Table of elastic constant C12 and volume per atom for crystals that contain oxygen

This table holds calculated elastic constant C12 and volume per atom for 10 crystals that contain oxygen. The method is PBEsol, and the program is the unnamed code.

```
crystal    structure  C12 (GPa)  volume per atom (Å³)
Ba3BPO3     P6_3/mmc      38.50                21.629
KNa2CuO2        I4mm      14.39                16.771
LuCuO2          R-3m      68.11                14.296
HfTiPb2O6       P4mm      87.05                13.369
CaIr2O6        P-31m     134.17                12.674
Sc2O3            R-3     124.67                12.134
ScAlIn2O6      P-6m2     161.12                11.844
MgZnSn2O6         R3     135.79                11.383
HfMoCO          P3m1     182.94                11.173
ZrO2        fluorite     107.21                10.822
```

Crystals with a higher elastic constant C12 mostly have a smaller volume per atom. ScAlIn2O6 and ZrO2 go against this. ScAlIn2O6 has the higher elastic constant C12, 161.12 GPa to 107.21 GPa, while its volume per atom of 11.844 Å³ is larger than the 10.822 Å³ of ZrO2. The elastic constant C12 ranges from 14.39 GPa for KNa2CuO2 up to 182.94 GPa for HfMoCO.